### Volume per atom and density for a set of crystals with the bcc structure

Listed below are the volume per atom and density of 12 crystals with the bcc structure. None of the values is taken from experiment: each was calculated with LDA, with VASP used for the runs.

```
crystal  volume per atom (Å³)  density (g/cm³)
Na                       33.2              1.1
La                       33.1              7.0
Yb                       29.4              9.8
Te                       26.7              7.9
Zr                       21.1              7.2
Cd                       20.4              9.2
Se                       19.0              6.9
Li                       18.7              0.6
Si                       14.1              3.3
Tc                       13.9             11.6
P                        13.7              3.8
Cr                       10.8              8.0
```

When the density is compared with the volume per atom, no consistent pattern is found for these crystals. It is recalled that the density of a crystal is its mean atomic mass divided by its volume per atom. For masses in u and volumes in Å³, the result is multiplied by 1.6605 to give g/cm³. The crystals Te and Cr have nearly the same density (7.9 g/cm³ and 8.0 g/cm³), yet their values of volume per atom differ clearly: 26.7 Å³ against 10.8 Å³.